Calculations with PBE in GPAW 26.7.0 give the volume per atom, transverse speed of sound and density for each of the 9 crystals that contain bismuth in the table.

<table>
<tr><th>crystal</th><th>structure</th><th>volume per atom (Å³)</th><th>transverse speed of sound (km/s)</th><th>density (g/cm³)</th></tr>
<tr><td>K2NbBiO6</td><td>Fm-3m</td><td>13.927</td><td>4.1</td><td>5.68</td></tr>
<tr><td>KHf2BiO6</td><td>P4/mmm</td><td>14.184</td><td>3.2</td><td>8.21</td></tr>
<tr><td>Li2ScBiS4</td><td>C2/m</td><td>20.031</td><td>2.5</td><td>4.10</td></tr>
<tr><td>YPdBi</td><td>half-Heusler</td><td>25.302</td><td>2.1</td><td>8.84</td></tr>
<tr><td>Na2Bi2TeS3</td><td>Cm</td><td>26.659</td><td>1.9</td><td>5.35</td></tr>
<tr><td>Al3Ga3Bi2SbAs3</td><td>Cm</td><td>27.693</td><td>2.3</td><td>5.27</td></tr>
<tr><td>Mg3Bi2</td><td>P-3m1</td><td>28.519</td><td>1.5</td><td>5.72</td></tr>
<tr><td>BaAuBi</td><td>P6_3/mmc</td><td>33.925</td><td>1.5</td><td>8.86</td></tr>
<tr><td>InBi</td><td>zinc blende</td><td>39.827</td><td>1.4</td><td>6.75</td></tr>
</table>

Of the crystals in the table, K2NbBiO6 has the highest transverse speed of sound (4.1 km/s) and InBi has the lowest transverse speed of sound (1.4 km/s). There is a general trend in the table. When the transverse speed of sound is higher, the volume per atom is in most cases smaller. Compare Al3Ga3Bi2SbAs3 with YPdBi: the transverse speed of sound is higher for Al3Ga3Bi2SbAs3 (2.3 km/s) than for YPdBi (2.1 km/s), while the volume per atom of Al3Ga3Bi2SbAs3 (27.693 Å³) is larger than that of YPdBi (25.302 Å³). This is an exception to the tendency.

Some of these crystals exist only on paper, and calculations like these do not show which of them can be made.